The following table lists 14 crystals of two elements together with their volume per atom and density, values that were obtained from LDA calculations carried out in CP2K 2026.2.

<table>
<tr><th>crystal</th><th>structure</th><th>volume per atom (Å³)</th><th>density (g/cm³)</th></tr>
<tr><td>Ca2P</td><td>R-3m</td><td>32.465</td><td>1.895</td></tr>
<tr><td>Hg3Sb2</td><td>Pn-3m</td><td>30.129</td><td>9.318</td></tr>
<tr><td>TeSe2</td><td>C2</td><td>25.744</td><td>6.139</td></tr>
<tr><td>AlSe</td><td>Pnnm</td><td>25.251</td><td>3.484</td></tr>
<tr><td>Hg2Pb</td><td>P6/mmm</td><td>24.301</td><td>13.857</td></tr>
<tr><td>SiGe7</td><td>Pmm2</td><td>21.511</td><td>5.177</td></tr>
<tr><td>Mg3P2</td><td>Pn-3m</td><td>21.428</td><td>2.090</td></tr>
<tr><td>GeSe</td><td>R3m</td><td>21.328</td><td>5.902</td></tr>
<tr><td>Mg5Al3</td><td>C2</td><td>19.742</td><td>2.129</td></tr>
<tr><td>GaP</td><td>zinc blende</td><td>19.714</td><td>4.241</td></tr>
<tr><td>Zr3C2</td><td>P6_3/mmc</td><td>15.075</td><td>6.558</td></tr>
<tr><td>TiSi2</td><td>Immm</td><td>13.550</td><td>4.250</td></tr>
<tr><td>ZrO2</td><td>CdI2 type</td><td>13.463</td><td>5.066</td></tr>
<tr><td>Mg3N2</td><td>R-3c</td><td>11.906</td><td>2.815</td></tr>
</table>

Of all the crystals listed, Hg2Pb shows the highest density (13.857 g/cm³), while the lowest density belongs to Ca2P (1.895 g/cm³). In this table, the volume per atom and the density do not appear to be related in any clear way.

Density is obtained by dividing the mean atomic mass by the volume per atom. When the mass is given in u and the volume in Å³, the quotient multiplied by 1.6605 yields the density in g/cm³. The 3 crystals that contain magnesium have a mean density of 2.345 g/cm³, while the remaining ones have a mean of 5.990 g/cm³. Volumes calculated with LDA tend to be slightly smaller than measured ones, which makes the resulting densities slightly too high.